The table lists formation energy and volume per atom for 10 crystals of four elements. All values were calculated with PBEsol in SIESTA 5.4.2.

```
crystal      structure  formation energy (eV/atom)  volume per atom (Å³)
CdCu2GeTe4       I-42m                      -0.039                  28.9
Zr3HfRu2N6       P-3m1                      -1.127                  11.5
AlGa5AsN5           Cm                      -0.604                  13.0
GaCuSn2O6           R3                      -1.403                  11.6
Mg3Si2GeN6        P31m                      -0.913                  11.4
Na2YSe2F          Cmmm                      -1.967                  23.7
Ni3Ag2PdSn2         Pm                      -0.055                  14.8
AlIn3Bi2P2         R3m                       0.014                  30.2
Sn4TeSeS6          R3m                      -0.390                  25.4
BaHfAl2O6       P4/mmm                      -3.036                  10.4
```

AlIn3Bi2P2 has the highest formation energy in the table, 0.014 eV/atom. BaHfAl2O6 has the lowest formation energy, -3.036 eV/atom. In general, the larger the volume per atom, the higher the formation energy. An exception is Na2YSe2F. It has a larger volume per atom than Mg3Si2GeN6 (23.7 Å³ and 11.4 Å³), yet a lower formation energy (-1.967 eV/atom and -0.913 eV/atom).